# Maximum gap near the Fermi level and substitution energy of niobium-doped crystals

The table below lists the maximum gap near the Fermi level and substitution energy of 8 niobium-doped crystals, calculated with PBEsol in VASP.

| crystal | crystal structure | defect | max. gap near the Fermi level (eV) | substitution energy (eV) |
|---|---|---|---|---|
| ZrTiO4 | Pmma | Nb-doped, cell of 48 atoms | 2.204 | 1.119 |
| ZrTi2Pb3O9 | Pm | Nb-doped, cell of 30 atoms | 2.158 | 1.520 |
| LuScTa2O8 | P2 | Nb-doped, cell of 24 atoms | 3.827 | 0.519 |
| WMoO4 | – | Nb-doped, sheet, cell of 36 atoms | 0.889 | −1.319 |
| LaYTa2O8 | C2 | Nb-doped, cell of 24 atoms | 3.701 | 0.396 |
| SrTiO3 | cubic perovskite | Nb-doped, cell of 35 atoms | 1.978 | 1.140 |
| TiSiO4 | C2 | Nb-doped, cell of 36 atoms | 3.633 | 2.624 |
| TiO2 | I4/m | Nb-doped, cell of 36 atoms | 1.552 | 0.921 |

Nb-doped TiSiO4 has the highest substitution energy in the table, 2.624 eV, and Nb-doped WMoO4 the lowest, −1.319 eV. Knowing the maximum gap near the Fermi level of one of these crystals doesn't tell you much about its substitution energy.

The maximum gap near the Fermi level is almost the same for Nb-doped LaYTa2O8 and Nb-doped TiSiO4, 3.701 eV and 3.633 eV, while the substitution energy differs clearly, 0.396 eV against 2.624 eV. For the 5 crystals that contain titanium, the average substitution energy is 1.465 eV. For all the others it is −0.135 eV. These are neutral defects, and the energies count atoms as exchanged with the pure elements.